### Chlorine-doped crystals and their calculated distance to the site's neighbours and substitution energy

The table below lists the distance to the site's neighbours and substitution energy of 7 chlorine-doped crystals. All values were calculated with LDA in GPAW.

| crystal | crystal structure | defect | mean distance to neighbours (Å) | substitution energy (eV) |
|---|---|---|---|---|
| ZrSO | P2_13 | Cl-doped, cell of 24 atoms | 2.427 | 5.0 |
| ZnS | R3m | Cl-doped, cell of 24 atoms | 2.477 | 1.8 |
| Zn4SeS3 | P3m1 | Cl-doped, cell of 32 atoms | 2.505 | 1.7 |
| PdTeSe | P3m1 | Cl-doped, cell of 27 atoms | 2.591 | −0.3 |
| HfSeS | – | Cl-doped, sheet, cell of 27 atoms | 2.632 | −1.0 |
| Y4P2S3 | P-6m2 | Cl-doped, cell of 27 atoms | 2.662 | −0.1 |
| Y2C2IBr | – | Cl-doped, sheet, cell of 24 atoms | 2.746 | −0.3 |

In most cases, a larger distance to the site's neighbours goes together with a lower substitution energy. A comparison of Cl-doped Y4P2S3 with Cl-doped PdTeSe runs against this tendency: Cl-doped Y4P2S3 has a larger distance to the site's neighbours (2.662 Å against 2.591 Å), and yet its substitution energy, −0.1 eV, is higher than the −0.3 eV of Cl-doped PdTeSe. The highest substitution energy in the table belongs to Cl-doped ZrSO, with 5.0 eV, and the lowest substitution energy to Cl-doped HfSeS, with −1.0 eV.